**Data for crystals that contain gallium: density and mean nearest-neighbour distance**

The following table contains calculated values of the density and mean nearest-neighbour distance for 13 crystals that contain gallium. The calculations were carried out in UPET with PET-OMat-S. The values of the mean atomic mass follow directly from the chemical formula and are not calculated results.

| crystal | density (g/cm³) | mean nearest-neighbour distance (Å) | mean atomic mass (u) |
|---|---|---|---|
| LiGa2Sn (Heusler) | 5.226 | 3.01 | 66.27 |
| Ga5In3As8 (Pm) | 5.180 | 2.52 | 80.78 |
| Al3GaNi4 (P4/mmm) | 6.621 | 2.50 | 48.18 |
| Sc2AlGaO6 (Cm) | 4.119 | 1.91 | 28.26 |
| CaGa2As2 (R-3m) | 4.611 | 2.61 | 65.87 |
| Ga2Cd3Pt3 (Pmm2) | 11.767 | 2.63 | 132.74 |
| AlGaFe3 (R-3m) | 6.484 | 2.51 | 52.85 |
| Ga2BAs2P (Imm2) | 4.803 | 2.20 | 55.18 |
| GaCuO2 (Pna2_1) | 5.576 | 1.90 | 41.32 |
| Ga5Sb2As3 (R3m) | 5.163 | 2.54 | 81.69 |
| GaInO3 (Cm) | 6.073 | 1.97 | 46.51 |
| Sc3GaN4 (Cmmm) | 4.844 | 2.20 | 32.58 |
| Ga2InSb2P (P3m1) | 5.040 | 2.62 | 88.13 |

The mean nearest-neighbour distance ranges from 1.90 Å for GaCuO2 to 3.01 Å for LiGa2Sn. Crystals with a larger mean nearest-neighbour distance mostly have a higher mean atomic mass as well. LiGa2Sn and Ga5Sb2As3 run against this tendency. Although LiGa2Sn has the larger mean nearest-neighbour distance (3.01 Å, compared with 2.54 Å for Ga5Sb2As3), its mean atomic mass of 66.27 u is lower than the 81.69 u of Ga5Sb2As3.